Below are the calculated density, degree of spin polarisation near the Fermi level and lattice parameter a of 9 crystals with the Heusler structure. The calculations used LDA as implemented in Quantum ESPRESSO 7.5. The mean atomic mass is not a result of the calculations, but follows directly from the chemical formula.

```
crystal  density (g/cm³)  degree of spin polarisation (%)  a (Å)  mean atomic mass (u)
MnCrGe2            8.563                               26  5.805                    63
AlCo2Ru            8.766                               36  5.712                    61
VMn2Al             6.821                               58  5.676                    47
Co2RuSi            9.138                               56  5.642                    62
VAlCo2             7.324                               29  5.621                    49
MnFe2Ge            9.250                               95  5.559                    60
MnCo2Si            7.996                               64  5.505                    50
FeCo2Si            8.111                               63  5.488                    50
MnFe2Si            7.905                               95  5.469                    49
```

There is a general tendency for a higher degree of spin polarisation near the Fermi level to go with a smaller lattice parameter a. A departure from this pattern is seen for VMn2Al and VAlCo2. Their degrees of spin polarisation near the Fermi level are 58 % and 29 %, so VMn2Al has the higher degree of spin polarisation near the Fermi level, but the lattice parameters a are 5.676 Å and 5.621 Å, so the lattice parameter a of VMn2Al is larger. Among the 3 crystals that contain iron, the degree of spin polarisation near the Fermi level averages 84 %. For the remaining crystals, the average is 45 %.